Computed work function and density of states near the Fermi level for a set of films that contain yttrium

Below are 15 films that contain yttrium. For each one, CP2K calculations at the LDA level give the work function and density of states near the Fermi level shown. A separate PBEsol relaxation fixed the crystal structures before this step.

```
crystal,crystal structure,film,work function (eV),DOS within 0.2 eV of the Fermi level (states/eV per atom)
Cs5Na2Y7(10-10),–,"8 Å, Na at the surface",2.259,1.4
CsY(10-10),–,"8 Å, Cs at the surface",2.438,1.6
Cs5Rb2Y7(10-10),–,"8 Å, Rb at the surface",2.493,1.6
Cs5K2Y7(10-10),–,"8 Å, K at the surface",2.520,1.6
YSc(11-20),WC type,6.9 Å,3.123,1.8
Y2MgC2(11-20),P-6m2,5.6 Å,3.535,0.5
YTiGe(100),P4/nmm,10.0 Å,3.696,1.3
Ca2Y2As2C(11-20),P-6m2,6.2 Å,3.700,0.7
Y2BiO2(101),I4/mmm,3.7 Å,3.767,0.3
Y2Al3As2(001),C2/m,21.0 Å,3.880,0.3
YCu2(100),Imma,8.5 Å,3.997,0.6
YSc2N3(10-10),P-3m1,5.6 Å,4.030,0.4
YAl2Ge2(11-20),P-3m1,6.4 Å,4.106,0.3
YVAl6(100),I4mm,6.0 Å,4.231,0.7
YB12(001),Fm-3m,11.2 Å,5.558,0.2
```

- YSc(11-20) has the highest density of states near the Fermi level in the table, 1.8 states/eV per atom, and YB12(001) has the lowest, 0.2 states/eV per atom.
- As the density of states near the Fermi level rises, the work function tends to fall.
- YVAl6(100) and Y2BiO2(101) go against the tendency. The density of states near the Fermi level of YVAl6(100) is higher (0.7 states/eV per atom, compared with 0.3 states/eV per atom), and still its work function is larger: 4.231 eV compared with 3.767 eV.
- YSc(11-20) and Cs5Na2Y7(10-10) also break the trend: YSc(11-20) has the higher density of states near the Fermi level (1.8 states/eV per atom against 1.4 states/eV per atom), yet its work function is larger (3.123 eV against 2.259 eV).
- If you average the density of states near the Fermi level over the 4 crystals that contain caesium, you get 1.6 states/eV per atom. For the remaining crystals you get 0.6 states/eV per atom.